**Table of volumes per atom for crystals of space group I4_1/amd**

This table lists the volumes per atom of 9 crystals of space group I4_1/amd, which I calculated with r2SCAN+rVV10 in the unnamed plane-wave code. Note on the mean atomic mass: it is derived from the formula, not from the calculations.

| crystal | volume per atom (Å³) | mean atomic mass (u) |
|---|---|---|
| HgH2 | 13.4 | 67.5 |
| WSe2 | 19.7 | 113.9 |
| Si | 15.2 | 28.1 |
| TlSbO2 | 17.0 | 89.5 |
| As2Se | 21.3 | 76.3 |
| SnTe2 | 30.8 | 124.6 |
| TiO2 | 11.3 | 26.6 |
| SnH2 | 15.8 | 40.2 |
| WS2 | 17.4 | 82.7 |

As a rule, the mean atomic mass is higher where the volume per atom is larger, though not in every case. This does not hold for As2Se and TlSbO2: As2Se has the larger volume per atom of the two, 21.3 Å³ against 17.0 Å³, and still the lower mean atomic mass, 76.3 u against 89.5 u. The volume per atom is largest for SnTe2, at 30.8 Å³, and smallest for TiO2, at 11.3 Å³.